## Results for crystals of space group P2/m: quasiparticle mass enhancement and maximum lasting d-shell moment

For 9 crystals of space group P2/m, the quasiparticle mass enhancement and maximum lasting d-shell moment were calculated with PBEsol+DMFT, using w2dynamics, and are collected in the table below. Before these calculations, the structures had been relaxed with r2SCAN. DMFT describes the paramagnet at 600 K. The mean atomic mass is not a result of the calculations. It follows directly from the chemical formula.

| crystal | mass enhancement | max. lasting moment of a d shell (μB) | mean atomic mass (u) |
|---|---|---|---|
| Cu2PdPtO4 | 2.062 | 0.56 | 61.6 |
| VMoC | 1.164 | 0.11 | 53.0 |
| Al7Ni5Pt2 | 1.117 | 0.04 | 62.3 |
| Al7Co3Ni2Pt2 | 1.561 | 0.41 | 62.4 |
| HfTiO | 1.148 | 0.07 | 80.8 |
| NbMoAs4 | 1.085 | 0.14 | 81.4 |
| Al7Co5Pt2 | 1.646 | 0.39 | 62.4 |
| Al5Co2NiIr2 | 1.341 | 0.22 | 69.6 |
| Co2CuPtO4 | 1.172 | 0.22 | 55.1 |

As a tendency, a larger maximum lasting d-shell moment goes with a larger quasiparticle mass enhancement. A few crystals may depart from it. The trend does not hold for NbMoAs4 and HfTiO. Although NbMoAs4 has the larger maximum lasting d-shell moment, 0.14 μB compared with 0.07 μB, its quasiparticle mass enhancement of 1.085 is smaller than that of HfTiO, 1.148. If we take only the 5 crystals that contain platinum, the mean quasiparticle mass enhancement is 1.512. The crystals outside this group give a mean of 1.184.